Below are 7 crystals that contain lead. For each one, ABINIT calculations at the LDA level give the minimum direct gap and effective hole mass shown.

```
crystal           structure  minimum direct gap (eV)  hole mass (mₑ)
Ta2PbO6               P-31m                     3.02             0.7
PbTe              rock salt                     0.58             0.1
PbTiO3     cubic perovskite                     1.55             0.4
Si2SnPbO8              Cmmm                     1.17             1.4
SnPbO3                 Amm2                     2.63             0.9
PbIF                 P4/nmm                     1.52             0.7
HfPbO3     cubic perovskite                     2.41             0.4
```

The effective hole mass goes up and down with no clear dependence on the minimum direct gap.